## Ionisation energy and electron affinity for a set of single layers

Below, 14 single layers are compared by their ionisation energy and electron affinity. Every entry is a calculated result, obtained with r2SCAN+rVV10 in VASP. The geometries used here come from an earlier relaxation with PBEsol.

```json
[
  {"crystal": "ZrSe2", "ionisation energy (eV)": 5.857, "electron affinity (eV)": 5.2},
  {"crystal": "Bi4Se3S3", "ionisation energy (eV)": 4.930, "electron affinity (eV)": 3.6},
  {"crystal": "GaSe", "ionisation energy (eV)": 6.141, "electron affinity (eV)": 3.5},
  {"crystal": "SnSeS", "ionisation energy (eV)": 6.434, "electron affinity (eV)": 5.2},
  {"crystal": "Bi3SbTe6", "ionisation energy (eV)": 5.408, "electron affinity (eV)": 4.3},
  {"crystal": "SnPbO2", "ionisation energy (eV)": 4.911, "electron affinity (eV)": 2.0},
  {"crystal": "CdSe", "ionisation energy (eV)": 5.287, "electron affinity (eV)": 4.5},
  {"crystal": "BiSb3Se6", "ionisation energy (eV)": 5.646, "electron affinity (eV)": 4.8},
  {"crystal": "PbO", "ionisation energy (eV)": 4.871, "electron affinity (eV)": 1.8},
  {"crystal": "B2CS", "ionisation energy (eV)": 4.925, "electron affinity (eV)": 3.2},
  {"crystal": "GaS", "ionisation energy (eV)": 6.578, "electron affinity (eV)": 3.7},
  {"crystal": "GaTe", "ionisation energy (eV)": 5.563, "electron affinity (eV)": 3.7},
  {"crystal": "GeSe2", "ionisation energy (eV)": 5.763, "electron affinity (eV)": 5.7},
  {"crystal": "ZrSn2S6", "ionisation energy (eV)": 6.921, "electron affinity (eV)": 5.6}
]
```

The ionisation energy ranges from 4.871 eV for PbO to 6.921 eV for ZrSn2S6. Crystals with a larger electron affinity tend to have a higher ionisation energy as well. The tendency does not hold for CdSe and GaSe. Of the two, CdSe has the larger electron affinity, at 4.5 eV compared with 3.5 eV. Its ionisation energy, however, is lower: 5.287 eV compared with 6.141 eV. The electron affinity hardly separates GeSe2 (5.7 eV) from ZrSn2S6 (5.6 eV). The ionisation energy does, with 5.763 eV against 6.921 eV.